The following table holds calculated maximum shift of a host atom and density of states near the Fermi level for 7 tin vacancies. The calculations used LDA and were run in the unnamed code.

| crystal | crystal structure | defect | max. shift of a host atom (Å) | DOS within 0.4 eV of the Fermi level (states/eV per atom) |
|---|---|---|---|---|
| Si3Ge3Sn2C2 | R3m | Sn vacancy (4-fold site), cell of 29 atoms | 0.6 | 0.21 |
| GeSn3C2 | I-4m2 | Sn vacancy (2-fold site), cell of 29 atoms | 1.0 | 0.25 |
| SiSn2C | R3m | Sn vacancy (4-fold site), cell of 27 atoms | 0.7 | 0.20 |
| Si4GeSn3 | P-43m | Sn vacancy, cell of 31 atoms | 0.6 | 0.24 |
| Cu3Au3Sn2 | Amm2 | Sn vacancy (site 2 of 2), cell of 31 atoms | 1.1 | 0.31 |
| Cu3Ag3Sn2 | Pmm2 | Sn vacancy (site 2 of 2), −0.75% biaxial strain in the (100) plane, cell of 31 atoms | 0.1 | 0.28 |
| SiSn | Cm | Sn vacancy (site 4 of 4), cell of 31 atoms | 2.2 | 0.20 |

Knowing the density of states near the Fermi level of a crystal here says little about its maximum shift of a host atom. The largest maximum shift of a host atom in the table belongs to the Sn vacancy in SiSn, the smallest maximum shift of a host atom to the Sn vacancy in Cu3Ag3Sn2.